Crystals of space group R3m that contain tellurium: band gaps

The table below gives band gaps for 14 crystals of space group R3m that contain tellurium, calculated with PBE using VASP. The mean atomic mass is included for reference. It follows from the formula and involves no calculation of the crystal.

| crystal | band gap (eV) | mean atomic mass (u) |
|---|---|---|
| Bi2Te3 | 0.00 | 160.15 |
| Bi2Te2O | 1.06 | 137.83 |
| SnTe | 0.22 | 123.16 |
| GeSbTe3 | 0.00 | 115.44 |
| Ti2PtTe3 | 0.00 | 112.27 |
| Mg2Cd3Te5 | 1.05 | 102.38 |
| In2Te2O | 0.27 | 100.17 |
| CdTeSe3 | 0.00 | 95.38 |
| Mg3Cd2Te5 | 1.24 | 93.57 |
| Mg2Zn3Te5 | 1.26 | 88.28 |
| MgTeSe3 | 0.09 | 77.76 |
| Be3Te4 | 0.00 | 76.78 |
| Be3Te2Se | 0.00 | 60.20 |
| Be4TeSe3 | 1.71 | 50.07 |

Compare CdTeSe3 and Mg3Cd2Te5. Their mean atomic masses, 95.38 u and 93.57 u, are close, while their band gaps are not: 0.00 eV for CdTeSe3, 1.24 eV for Mg3Cd2Te5. We see no clear connection between the mean atomic mass and the band gap of these crystals. The 4 crystals that contain magnesium have a mean band gap of 0.91 eV. The others have a mean of 0.33 eV.